Crystals that contain molybdenum: elastic constant C12 and Young's modulus

Here we look at 13 crystals that contain molybdenum. Their elastic constant C12 and Young's modulus were calculated with SevenNet-l3i5, using SevenNet, and are given in the table.

```json
[
  {"crystal": "MoTeBr (F-43m)", "C12 (GPa)": 32.91, "Young's modulus (GPa)": 42},
  {"crystal": "TiAl5CoMo (P4/mmm)", "C12 (GPa)": 159.26, "Young's modulus (GPa)": 64},
  {"crystal": "ZrMoS8 (P422)", "C12 (GPa)": 50.46, "Young's modulus (GPa)": 66},
  {"crystal": "SrCaMo2O8 (I-4)", "C12 (GPa)": 49.82, "Young's modulus (GPa)": 74},
  {"crystal": "AlMo3 (Fm-3m)", "C12 (GPa)": 201.56, "Young's modulus (GPa)": 99},
  {"crystal": "TiTaMo6 (P4/mmm)", "C12 (GPa)": 195.67, "Young's modulus (GPa)": 115},
  {"crystal": "AlMoN2 (P3m1)", "C12 (GPa)": 158.39, "Young's modulus (GPa)": 160},
  {"crystal": "VMoC (R3m)", "C12 (GPa)": 180.70, "Young's modulus (GPa)": 173},
  {"crystal": "AlCo6Mo (P-6m2)", "C12 (GPa)": 205.36, "Young's modulus (GPa)": 176},
  {"crystal": "CrW3MoN5 (P3m1)", "C12 (GPa)": 313.82, "Young's modulus (GPa)": 208},
  {"crystal": "HfMoCN (P4/mmm)", "C12 (GPa)": 270.18, "Young's modulus (GPa)": 285},
  {"crystal": "TaVMoC3 (P3m1)", "C12 (GPa)": 235.29, "Young's modulus (GPa)": 300},
  {"crystal": "TaV2MoCN3 (P3m1)", "C12 (GPa)": 203.92, "Young's modulus (GPa)": 317}
]
```

Crystals with a higher elastic constant C12 mostly also have a higher Young's modulus. One case that goes against this is CrW3MoN5 compared with TaV2MoCN3. With an elastic constant C12 of 313.82 GPa against 203.92 GPa, CrW3MoN5 has the higher elastic constant C12, but its Young's modulus of 208 GPa is lower than the 317 GPa of TaV2MoCN3.